### Crystals that contain oxygen: mean nearest-neighbour distance, density and effective electron mass

Here are mean nearest-neighbour distance, density and effective electron mass for 14 crystals that contain oxygen. None of these are measured. They were calculated with PBEsol+U in SIESTA.

```
crystal    structure  mean nearest-neighbour distance (Å)  density (g/cm³)  electron mass (mₑ)
SnSiO4          Cmmm                                 1.84            5.790                 0.2
AuReO4        I4_1/a                                 1.87            9.273                 0.6
GaInCu2O4      P-3m1                                 1.92            6.227                 0.4
ScInCu2O4       C2/m                                 1.92            5.465                 0.5
LaYCu2O4        P2/m                                 1.94            5.276                 0.7
CaCo2O4       spinel                                 1.97            4.952                 1.2
HfTiO4         I-4m2                                 1.99            6.305                 0.8
Zr2HfTiO8         P2                                 2.02            5.491                 0.8
MgHfO3          P4mm                                 2.02            6.182                 0.4
Ca2TiSnO6         R3                                 2.06            4.420                 0.8
NiPbBi2O6         R3                                 2.14            9.352                 1.5
Ba2TiSnO6       Amm2                                 2.17            6.568                 0.3
Na3AgO2         R-3c                                 2.18            3.665                 0.7
NaInO2          R-3m                                 2.28            5.590                 0.3
```

The largest effective electron mass in the table belongs to NiPbBi2O6. The smallest belongs to SnSiO4. Knowing the effective electron mass of a crystal here does not help to guess its density. The mean effective electron mass is 0.4 mₑ for the 3 crystals that contain indium, and 0.7 mₑ for the others.